## Table of formation energy, minimum optical phonon frequency and maximum zone-centre phonon frequency without LO shift for crystals of space group P3m1

The table lists the formation energy, minimum optical phonon frequency and maximum zone-centre phonon frequency without LO shift of 8 crystals of space group P3m1, calculated with PBEsol in VASP.

| crystal | formation energy (eV/atom) | min. optical phonon at Γ (cm⁻¹) | max. phonon at Γ, no LO shift (cm⁻¹) |
|---|---|---|---|
| Cd2PCl | −0.326 | 27.69 | 298 |
| AlBiAsP | −0.059 | 35.07 | 443 |
| Al3Ga3AsP5 | −0.461 | 44.04 | 461 |
| AlGa2N3 | −0.918 | 121.54 | 746 |
| La2YScO6 | −3.494 | 70.01 | 593 |
| ScGaO3 | −2.618 | 75.00 | 550 |
| CoCuPdSn | 0.175 | 116.53 | 287 |
| GaCuTeO | −0.442 | −63.22 | 351 |

As a tendency, the formation energy and the maximum zone-centre phonon frequency without LO shift move in opposite directions. AlBiAsP and Cd2PCl are one exception to this tendency: AlBiAsP has the higher formation energy (−0.059 eV/atom against −0.326 eV/atom), yet its maximum zone-centre phonon frequency without LO shift is higher (443 cm⁻¹ against 298 cm⁻¹). Crystals that contain oxygen, 3 in number, have a mean formation energy of −2.185 eV/atom, while the rest average −0.318 eV/atom. CoCuPdSn has the highest formation energy in the set, 0.175 eV/atom, while La2YScO6 has the lowest formation energy, −3.494 eV/atom. Negative values in the phonon table denote imaginary frequencies. An imaginary frequency shows that the structure is not stable in this form.